The table below gives the maximum gap near the Fermi level and distance to the site's neighbours of 16 point defects in crystals that contain scandium. All values were obtained from PBEsol calculations carried out in VASP.

| crystal | crystal structure | defect | max. gap near the Fermi level (eV) | mean distance to neighbours (Å) |
|---|---|---|---|---|
| ScGa2InO6 | P-3m1 | Zn-doped, cell of 30 atoms | 1.974 | 1.98 |
| ScZrAgS4 | Imma | O-doped, cell of 28 atoms | 0.450 | 2.34 |
| Sc3Ga2N5 | C2/m | O-doped, cell of 30 atoms | 0.850 | 2.25 |
| ScAl2InN4 | I-4 | Si-doped, −1% biaxial strain in the (001) plane, cell of 32 atoms | 2.611 | 1.82 |
| ScAlCu2O4 | P2/m | 12.5% Cd | 1.349 | 2.12 |
| Sc5Al2N7 | I-4m2 | 14.3% C | 0.349 | 2.11 |
| YScAl4N6 | Cm | C-doped, cell of 36 atoms | 1.666 | 2.03 |
| YScGaN3 | P3m1 | Si-doped, cell of 24 atoms | 0.350 | 2.05 |
| Sc2AlN3 | P-3m1 | Cd-doped, cell of 24 atoms | 0.550 | 2.27 |
| Sc3InN4 | Pm-3m | 3.12% C | 0.402 | 2.28 |
| ScAlO3 | R3c | 25% Pb | 2.420 | 2.32 |
| ScNbPb2O6 | Amm2 | 16.7% N | 1.910 | 2.14 |
| Y2ScInN4 | R3m | 25% O | 0.900 | 2.37 |
| YScO3 | R3c | 8.33% Cl | 4.072 | 2.67 |
| YScIn2N4 | Pm | 12.5% C | 0.587 | 2.35 |
| ScInN2 | R-3m | Hf-doped, cell of 28 atoms | 1.799 | 2.21 |

For the crystals in the table, the distance to the site's neighbours and the maximum gap near the Fermi level appear to be unrelated.